Calculated values of effective electron mass, volume per atom, band gap and effective hole mass for crystals of four elements

We report the effective electron mass, volume per atom, band gap and effective hole mass of 10 crystals of four elements. Each value was calculated with PBEsol, as implemented in VASP. Compared with measurement, band gaps from PBEsol are usually too small.

```
crystal,structure,electron mass (mₑ),volume per atom (Å³),band gap (eV),hole mass (mₑ)
Cs4Pb4BrCl11,Pm,0.8,32.8,3.098,2.3
Cd6Te2Se3S,Cm,0.1,29.5,0.445,0.2
Cd6Te2SeS3,Cm,0.1,28.3,0.509,0.2
KYCdAs2,Cmc2_1,0.3,26.1,0.657,0.4
GaTlSeS,Fmmm,0.3,24.1,0.345,0.5
Mg8TeSeS6,Cm,0.2,24.1,1.756,0.5
Cr2AlSbSe6,R3,0.8,22.9,0.552,1.5
SnPbCl2O,Pmmn,0.4,22.4,1.580,0.9
Y2AsPO8,I-4m2,0.6,12.5,4.217,3.5
YAlGa2N4,R3m,0.3,10.4,0.799,0.7
```

The effective electron mass mostly increases together with the effective hole mass. Compared with KYCdAs2, Mg8TeSeS6 has a larger effective hole mass (0.5 mₑ against 0.4 mₑ) but a smaller effective electron mass (0.2 mₑ against 0.3 mₑ), contrary to the trend. The 3 crystals that contain tellurium have a mean effective electron mass of 0.1 mₑ, compared with 0.5 mₑ for the others.